**Mean nearest-neighbour distance, shear modulus and elastic constant C11 for crystals of space group P4/mmm that contain nitrogen**

The following table gives mean nearest-neighbour distance, shear modulus and elastic constant C11 for 14 crystals of space group P4/mmm that contain nitrogen. These are calculated values, obtained with Quantum ESPRESSO 7.5 at the PBE level.

```
crystal	mean nearest-neighbour distance (Å)	shear modulus (GPa)	C11 (GPa)
K2CaIN	2.835	14	32.0
Li2PbAsN	2.312	29	104.8
Y2PN	2.662	78	206.7
ScInN2	2.297	110	350.6
YSc2InN4	2.290	116	339.5
ScBN2	2.105	124	434.3
ScGaN2	2.203	129	393.5
YAlN2	2.295	132	356.3
YScN2	2.360	133	352.9
YSc2AlN4	2.102	134	354.6
LuAlN2	2.240	155	412.5
GaAlN2	2.088	172	517.5
HfTiCN	2.219	190	523.8
Hf2CN	2.298	195	508.6
```

For mean nearest-neighbour distance, the extremes are K2CaIN at 2.835 Å and GaAlN2 at 2.088 Å, the former being the largest and the latter the smallest in the table. The data suggest that the elastic constant C11 is generally lower for crystals with a larger mean nearest-neighbour distance. Hf2CN and YSc2AlN4 are an exception: the mean nearest-neighbour distance of Hf2CN is larger (2.298 Å against 2.102 Å), but its elastic constant C11 of 508.6 GPa is higher than that of YSc2AlN4 (354.6 GPa). It should be borne in mind that some of these crystals exist only on paper, and the calculations do not establish whether all of them can be made.